**Computed maximum gap near the Fermi level and substitution energy for germanium-doped crystals**

The table below lists the maximum gap near the Fermi level and substitution energy of 10 germanium-doped crystals, calculated at the PBEsol level with VASP.

```
crystal	crystal structure	defect	max. gap near the Fermi level (eV)	substitution energy (eV)
BaTiO3	P4mm	Ge-doped, cell of 30 atoms	1.4	9.2
GaHO2	Pmn2_1	Ge-doped, cell of 32 atoms	2.7	2.4
BP	wurtzite	Ge-doped, cell of 36 atoms	0.6	2.0
KPTeH2O3	Cm	Ge-doped, cell of 32 atoms	2.6	1.5
Ga5InP6	P3m1	Ge-doped, cell of 36 atoms	0.6	1.4
P	–	Ge-doped, sheet, cell of 32 atoms	0.9	1.2
GaP	R-3m	Ge-doped, +0.75% biaxial strain in the (0001) plane, cell of 28 atoms	0.6	1.1
Ga3As2P	Cm	Ge-doped, cell of 24 atoms	0.5	1.1
Al2Ga2SbAs3	Pmm2	Ge-doped, cell of 32 atoms	0.3	0.6
Ga2InN3	P3m1	Ge-doped, cell of 36 atoms	0.2	-0.6
```

The highest substitution energy in the table is found for Ge-doped BaTiO3, at 9.2 eV, and the lowest for Ge-doped Ga2InN3, at -0.6 eV. In general, a higher substitution energy goes along with a larger maximum gap near the Fermi level in this set. For Ge-doped BP and Ge-doped P the tendency does not hold. With 2.0 eV, the substitution energy of Ge-doped BP is higher than the 1.2 eV of Ge-doped P, yet its maximum gap near the Fermi level, 0.6 eV, is smaller than 0.9 eV. Averaged over the 3 crystals that contain oxygen, the substitution energy is 4.4 eV, compared with 1.0 eV for the others. Defect energies are for neutral defects and for atoms exchanged with the pure elements.